Listed are 14 crystals of space group Cmmm that contain nitrogen with their band gap, lattice parameter b, density and mean nearest-neighbour distance, as calculated by LDA in CP2K.

| crystal | band gap (eV) | b (Å) | density (g/cm³) | mean nearest-neighbour distance (Å) |
|---|---|---|---|---|
| SiGeN2F2 | 1.6 | 7.22 | 4.717 | 1.8443 |
| TiSiN2F2 | 0.0 | 7.34 | 3.766 | 1.8753 |
| GaAlN2 | 3.0 | 7.66 | 4.638 | 1.8776 |
| SiPbN2F2 | 0.0 | 7.43 | 7.197 | 1.8852 |
| ScAlN2 | 2.4 | 8.07 | 3.341 | 1.9211 |
| ZrTi2N | 0.0 | 8.34 | 5.831 | 2.0878 |
| Ti4CN3 | 0.0 | 8.39 | 5.531 | 2.0894 |
| ZrTi3N4 | 0.0 | 8.54 | 6.205 | 2.1079 |
| ZrMo3N4 | 0.0 | 8.57 | 8.906 | 2.1354 |
| Sc2AlInN4 | 0.8 | 8.82 | 5.638 | 2.1455 |
| Sc2GaInN4 | 0.6 | 8.98 | 6.276 | 2.1723 |
| AlIn3N4 | 0.5 | 9.01 | 7.777 | 2.1818 |
| Y2Sc5InN8 | 0.3 | 9.08 | 5.490 | 2.2458 |
| Zr4CN3 | 0.0 | 9.10 | 7.376 | 2.2698 |

On the whole, the mean nearest-neighbour distance is larger where the lattice parameter b is larger, although the tendency is not strict. An exception is seen for GaAlN2 and SiPbN2F2: GaAlN2 has the larger lattice parameter b of the two (7.66 Å against 7.43 Å), yet its mean nearest-neighbour distance is smaller (1.8776 Å against 1.8852 Å). Of the crystals listed, Zr4CN3 has the largest mean nearest-neighbour distance, at 2.2698 Å, and SiGeN2F2 the smallest, at 1.8443 Å.

It is known that LDA usually gives smaller band gaps than are measured.